**Calculated Fermi velocity, Poisson's ratio and Debye temperature for crystals that contain copper**

We calculated the Fermi velocity, Poisson's ratio and Debye temperature of 6 crystals that contain copper with LDA, using GPAW. The results are collected in the table.

```json
[
  {"crystal": "Al2NiCu", "structure": "Heusler", "mean Fermi velocity (×10⁵ m/s)": 10.541, "Poisson's ratio": 0.32, "elastic Debye temperature (K)": 493.3},
  {"crystal": "NiCu2Hg", "structure": "P4/mmm", "mean Fermi velocity (×10⁵ m/s)": 6.020, "Poisson's ratio": 0.34, "elastic Debye temperature (K)": 316.4},
  {"crystal": "AlCuPt", "structure": "Imm2", "mean Fermi velocity (×10⁵ m/s)": 9.339, "Poisson's ratio": 0.35, "elastic Debye temperature (K)": 335.8},
  {"crystal": "AlNiCu", "structure": "Imm2", "mean Fermi velocity (×10⁵ m/s)": 6.412, "Poisson's ratio": 0.36, "elastic Debye temperature (K)": 414.3},
  {"crystal": "CuIr", "structure": "P4/mmm", "mean Fermi velocity (×10⁵ m/s)": 3.561, "Poisson's ratio": 0.36, "elastic Debye temperature (K)": 324.3},
  {"crystal": "LaCu2", "structure": "P6/mmm", "mean Fermi velocity (×10⁵ m/s)": 5.549, "Poisson's ratio": 0.39, "elastic Debye temperature (K)": 205.0}
]
```

LaCu2 came out with the highest Poisson's ratio, 0.39, while Al2NiCu had the lowest Poisson's ratio, 0.32. In most cases, the crystals with the higher Poisson's ratio showed the lower Fermi velocity. Comparing AlCuPt with NiCu2Hg gave an exception. AlCuPt had a higher Poisson's ratio, 0.35 against 0.34, and still a Fermi velocity that was higher, 9.339 ×10⁵ m/s against 6.020 ×10⁵ m/s. For the 3 crystals that contain nickel, the mean Poisson's ratio came to 0.34, compared with 0.37 for the others.